Below are 15 silver-doped crystals with their distance to the site's neighbours and change in volume per atom, all computed with PET-OMat-S using UPET.

```
crystal      crystal structure                      defect  mean distance to neighbours (Å)  change in volume (%)
Fe                         bcc  Ag-doped, cell of 32 atoms                            2.558                 2.571
HgS                zinc blende  Ag-doped, cell of 54 atoms                            2.537                −0.452
MnNi                 CsCl type  Ag-doped, cell of 32 atoms                            2.619                 2.175
Cu2GeO4               I4_1/amd  Ag-doped, cell of 28 atoms                            2.131                 3.373
Hg2Pt                   P4/mmm  Ag-doped, cell of 24 atoms                            2.896                 0.871
Au2P3                     C2/m  Ag-doped, cell of 30 atoms                            2.421                 0.225
In2Si2O7                  C2/m  Ag-doped, cell of 33 atoms                            2.280                 0.570
ZnCd2HgS4                 P3m1  Ag-doped, cell of 32 atoms                            2.515                −0.804
MgZnTe2                    R3m  Ag-doped, cell of 32 atoms                            2.784                 0.634
Ir                         fcc  Ag-doped, cell of 27 atoms                            2.782                 0.634
Al2CoPt                 P4/mmm  Ag-doped, cell of 32 atoms                            2.820                 0.507
Al6Ni3PtRu2             P4/mmm  Ag-doped, cell of 48 atoms                            2.800                 0.614
ThPd                      Pnma  Ag-doped, cell of 32 atoms                            3.107                 0.599
SiO2                  P4_2/mnm  Ag-doped, cell of 24 atoms                            2.001                 6.386
Mg2Zn3CdO6                P3m1  Ag-doped, cell of 36 atoms                            2.289                 1.707
```

The table shows no clear relation between change in volume per atom and distance to the site's neighbours. Mean change in volume per atom: 3.009 % for the 4 crystals that contain oxygen, 0.689 % for the remaining ones. Ag-doped SiO2 has the largest change in volume per atom in the table (6.386 %), and Ag-doped ZnCd2HgS4 has the smallest change in volume per atom (−0.804 %).